**Change in volume per atom and substitution energy of cadmium-doped crystals**

Collected below are 9 cadmium-doped crystals and their change in volume per atom and substitution energy, each value the result of a PET-MAD-S 1.6 calculation in UPET 0.3.1.

```
crystal    crystal structure                                                              defect  change in volume (%)  substitution energy (eV)
Ca2Mg3In                R-3m                                          Cd-doped, cell of 24 atoms                  −1.1                     −0.39
GaInTe2                 R-3m                                          Cd-doped, cell of 52 atoms                  −0.3                     −0.08
Ni3Pb2S2                R-3m                                          Cd-doped, cell of 28 atoms                  −1.7                     −0.03
Mg2Ag                 I4/mmm                                          Cd-doped, cell of 27 atoms                  −0.4                     −0.03
In2Au           antifluorite                                          Cd-doped, cell of 24 atoms                  −0.3                      0.09
InCuSe2                I-42d                                          Cd-doped, cell of 32 atoms                  −0.2                      0.18
In2Pt           antifluorite                                          Cd-doped, cell of 24 atoms                   0.0                      0.40
AlGaInSb3               P3m1  Cd-doped, +1% biaxial strain in the (0001) plane, cell of 24 atoms                  −0.2                      0.43
NiSi2               fluorite                                          Cd-doped, cell of 48 atoms                   1.2                      0.55
```

As a rule, substitution energy and change in volume per atom rise together in this table. Cd-doped Ni3Pb2S2 and Cd-doped GaInTe2 go against this tendency. Cd-doped Ni3Pb2S2 has the higher substitution energy (−0.03 eV against −0.08 eV), yet its change in volume per atom is smaller than that of Cd-doped GaInTe2: −1.7 % compared with −0.3 %. Looking at substitution energy alone, Cd-doped NiSi2 leads with 0.55 eV, and Cd-doped Ca2Mg3In trails with −0.39 eV.

Each defect is neutral, and its energy assumes that atoms are exchanged with the pure elements.